Below are 10 crystals with the rock-salt structure. The columns give their elastic constant C44 and longitudinal speed of sound. These values come from PBE calculations in the unnamed plane-wave code. The column for mean atomic mass needs no calculation. It follows directly from the formula.

| crystal | mean atomic mass (u) | C44 (GPa) | longitudinal speed of sound (km/s) |
|---|---|---|---|
| TiC | 29.9 | 170.8 | 10.033 |
| CrN | 33.0 | 87.0 | 7.427 |
| ScS | 38.5 | 34.2 | 6.933 |
| GeSe | 75.8 | 30.3 | 4.581 |
| InP | 72.9 | 27.6 | 4.631 |
| YSb | 105.3 | 24.2 | 4.302 |
| LaS | 85.5 | 24.0 | 4.920 |
| PbSe | 143.1 | 17.3 | 3.242 |
| KF | 29.0 | 13.7 | 4.597 |
| BaTe | 132.5 | 11.2 | 3.186 |

The highest longitudinal speed of sound belongs to TiC, with 10.033 km/s. The lowest belongs to BaTe, with 3.186 km/s. Crystals with a higher longitudinal speed of sound mostly have a higher elastic constant C44 as well. This is a tendency, not a strict rule. An exception: LaS has a longitudinal speed of sound of 4.920 km/s, above the 4.581 km/s of GeSe. Its elastic constant C44, 24.0 GPa, is lower than the 30.3 GPa of GeSe.